### Calculated lattice parameter a, density and Fermi velocity of crystals of the Cu3Au type

The table lists the lattice parameter a, density and Fermi velocity of 10 crystals of the Cu3Au type, calculated with r2SCAN in GPAW 26.7.0. Unlike the other columns, the mean atomic mass is determined by the formula alone and was not calculated.

```
crystal  a (Å)  mean atomic mass (u)  density (g/cm³)  mean Fermi velocity (×10⁵ m/s)
Ti3Rh     4.00                 61.63            6.410                            2.56
VMn3      3.56                 53.94            7.952                            3.67
GaFe3     3.66                 59.31            8.064                            3.62
Ni3Si     3.47                 51.04            8.113                            1.58
TiPd3     3.90                 91.78           10.262                            2.65
YTl3      4.72                175.51           11.092                            7.10
MgHg3     4.48                156.52           11.570                           11.91
Co3Pt     3.66                 92.97           12.613                            4.03
HfRh3     3.93                121.81           13.334                            4.61
HfIr3     3.95                188.79           20.417                            5.07
```

Among these crystals, HfIr3 has the highest density (20.417 g/cm³) and Ti3Rh the lowest density (6.410 g/cm³). Mean atomic mass and density are positively correlated in this set: crystals whose mean atomic mass is higher mostly have a higher density.

One exception concerns Ti3Rh and Ni3Si. The mean atomic mass is higher for Ti3Rh (61.63 u) than for Ni3Si (51.04 u), whereas the density is lower for Ti3Rh (6.410 g/cm³) than for Ni3Si (8.113 g/cm³). Ti3Rh has heavier atoms than Ni3Si but is nonetheless less dense. The reason is the volume per atom, which is 16.0 Å³ for Ti3Rh and 10.4 Å³ for Ni3Si. The larger volume more than compensates for the heavier atoms.